The following table collects the mean nearest-neighbour distance and surface energy for 9 films with (001) faces. Every entry comes from a calculation with rigid-ion Morse in LAMMPS 22 Jul 2025.

```
crystal       crystal structure    film  mean nearest-neighbour distance (Å)  surface energy (J/m²)
Al2O3(001)                 C2/m  10.9 Å                                1.715                   2.45
ZrSiO4(001)              I4_1/a   8.0 Å                                1.717                   1.72
GeO2(001)                  Pbcn   7.3 Å                                1.813                   2.03
ZnSnO3(001)                C2/m   5.8 Å                                1.954                   1.07
Li2O(001)                  Pnma  14.6 Å                                1.961                   0.84
SnO2(001)                 Fd-3m   4.5 Å                                1.992                   1.29
ZrO2(001)              I4_1/amd  13.5 Å                                2.088                   1.69
CoO(001)              rock salt   8.4 Å                                2.116                   1.00
Sr2TiO4(001)             I4/mmm  18.8 Å                                2.141                   0.68
```

In most rows, the surface energy is lower when the mean nearest-neighbour distance is larger. This is a tendency rather than a strict rule. An exception appears with ZrO2(001) and ZnSnO3(001). Although ZrO2(001) has the larger mean nearest-neighbour distance (2.088 Å against 1.954 Å), its surface energy of 1.69 J/m² is higher than the 1.07 J/m² of ZnSnO3(001). Of all the crystals listed, Sr2TiO4(001) has the largest mean nearest-neighbour distance, 2.141 Å, while Al2O3(001) has the smallest, 1.715 Å.